Crystals of space group I4/m that contain nitrogen: lattice parameter c, mean nearest-neighbour distance and formation energy

r2SCAN calculations in VASP 6.6.1 give the lattice parameter c, mean nearest-neighbour distance and formation energy of the 10 crystals of space group I4/m that contain nitrogen listed here.

| crystal | c (Å) | mean nearest-neighbour distance (Å) | formation energy (eV/atom) |
|---|---|---|---|
| YSc4N5 | 4.61 | 2.230 | -2.13 |
| ZrHf4N5 | 4.53 | 2.239 | -1.99 |
| Sc4AlN5 | 4.46 | 2.162 | -1.98 |
| ZrW4N5 | 4.44 | 2.107 | -0.38 |
| HfTi4N5 | 4.31 | 2.109 | -1.97 |
| Ti4NbN5 | 4.28 | 2.112 | -1.82 |
| Ta4N5 | 4.27 | 2.107 | -1.28 |
| Ti5CN4 | 4.25 | 2.108 | -1.82 |
| Ti4CrN5 | 4.23 | 2.093 | -1.73 |
| V4N5 | 3.98 | 1.959 | -1.16 |

In most cases, the crystals with the larger mean nearest-neighbour distance have the lower formation energy. One exception is ZrW4N5. Its mean nearest-neighbour distance is larger than that of Ti4CrN5, 2.107 Å against 2.093 Å, but its formation energy is higher, -0.38 eV/atom against -1.73 eV/atom. Of all entries, ZrW4N5 has the highest formation energy (-0.38 eV/atom) and YSc4N5 the lowest (-2.13 eV/atom).